For 9 films that contain oxygen, the band gap and ionisation energy were calculated with HSE06, using the unnamed code, and the results are collected in the following table. The geometries entering these calculations come from an earlier relaxation with PBE.

<table>
<tr><th>crystal</th><th>crystal structure</th><th>film</th><th>band gap (eV)</th><th>ionisation energy (eV)</th></tr>
<tr><td>NbAlO4(100)</td><td>C2/m</td><td>5.8 Å</td><td>5.184</td><td>8.657</td></tr>
<tr><td>MgO(110)</td><td>rock salt</td><td>6.0 Å</td><td>3.368</td><td>5.640</td></tr>
<tr><td>SiO2(110)</td><td>C222_1</td><td>13.2 Å</td><td>3.175</td><td>7.605</td></tr>
<tr><td>MgZn2O3(010)</td><td>Imm2</td><td>19.6 Å</td><td>3.120</td><td>7.109</td></tr>
<tr><td>CO2(001)</td><td>P4_12_12</td><td>4.2 Å</td><td>7.318</td><td>10.434</td></tr>
<tr><td>TiO2(010)</td><td>Pbca</td><td>9.3 Å</td><td>4.210</td><td>9.058</td></tr>
<tr><td>In2WO6(001)</td><td>P4_2/mnm</td><td>4.8 Å</td><td>2.317</td><td>6.025</td></tr>
<tr><td>MgSnO3(11-20)</td><td>R-3</td><td>5.3 Å</td><td>3.495</td><td>7.915</td></tr>
<tr><td>AlInO3(11-20)</td><td>R3c</td><td>10.4 Å</td><td>3.206</td><td>7.585</td></tr>
</table>

The ionisation energy is highest for CO2(001), at 10.434 eV, and lowest for MgO(110), at 5.640 eV. On the whole, the crystals with the higher ionisation energy are also those with the larger band gap. An exception is SiO2(110). Its ionisation energy of 7.605 eV exceeds the 5.640 eV of MgO(110), but its band gap, 3.175 eV, is smaller than that of MgO(110), 3.368 eV. The 3 crystals that contain magnesium have a mean ionisation energy of 6.888 eV, while the others have one of 8.227 eV.